### Table of elastic constant C44 and density for crystals that contain palladium

Calculations with rev-vdW-DF2 in VASP give the elastic constant C44 and density for each of the 6 crystals that contain palladium in the table.

```
crystal	structure	C44 (GPa)	density (g/cm³)
PdO2	CdI2 type	18.8	6.71
ScPdSb	half-Heusler	55.6	7.12
LiPd2Sn	Heusler	56.8	8.97
FePd	CsCl type	73.6	9.76
NiPd3	Cu3Au type	85.5	11.22
Pd3Pt	Cu3Au type	75.6	14.24
```

- The elastic constant C44 ranges from 18.8 GPa for PdO2 to 85.5 GPa for NiPd3.
- There is a general trend in the table. When the density is higher, the elastic constant C44 is in most cases higher as well.
- Not every pair follows the tendency. Pd3Pt has the higher density (14.24 g/cm³, compared with 11.22 g/cm³ for NiPd3), yet its elastic constant C44 is lower (75.6 GPa, compared with 85.5 GPa).